### Crystals that contain phosphorus: density and effective hole mass

The table below lists the density and effective hole mass of 16 crystals that contain phosphorus, all calculated with HSE06 in VASP.

| crystal | structure | density (g/cm³) | hole mass (mₑ) |
|---|---|---|---|
| ZnSiSbP | I2_12_12_1 | 4.438 | 0.205 |
| InP | zinc blende | 4.715 | 0.181 |
| Zn2Ge2Sb3P | C2 | 5.324 | 0.119 |
| MgPbP2 | I-42d | 4.649 | 0.245 |
| MgBe3Ge4P8 | C2 | 3.313 | 0.318 |
| Cu2AgPSe4 | I-42m | 5.475 | 0.322 |
| InP | wurtzite | 4.719 | 0.228 |
| ZnSiP2 | I-42d | 3.387 | 0.306 |
| AlInP2 | P3m1 | 3.690 | 0.327 |
| Zn2Ge2SbP3 | C2 | 4.635 | 0.219 |
| Zn2GePbP4 | I-4 | 5.056 | 0.179 |
| Ga2BAs2P | Imm2 | 4.945 | 0.205 |
| Al4Sb2AsP | Cm | 3.766 | 0.250 |
| In4GeP2Te | I-42m | 5.170 | 0.110 |
| Mg2PN3 | Cmc2_1 | 3.145 | 1.097 |
| RbMg4As2P | P4/mmm | 2.965 | 0.703 |

The highest density in this table is that of Cu2AgPSe4, 5.475 g/cm³, while the lowest is that of RbMg4As2P, 2.965 g/cm³. Broadly speaking, where the density is higher, the effective hole mass is smaller. Compared with ZnSiSbP, Cu2AgPSe4 has the higher density (5.475 g/cm³ against 4.438 g/cm³), yet its effective hole mass of 0.322 mₑ is larger than the 0.205 mₑ of ZnSiSbP. Splitting the table in two is useful here: the 4 crystals that contain magnesium average 3.518 g/cm³ in density, and the others average 4.610 g/cm³.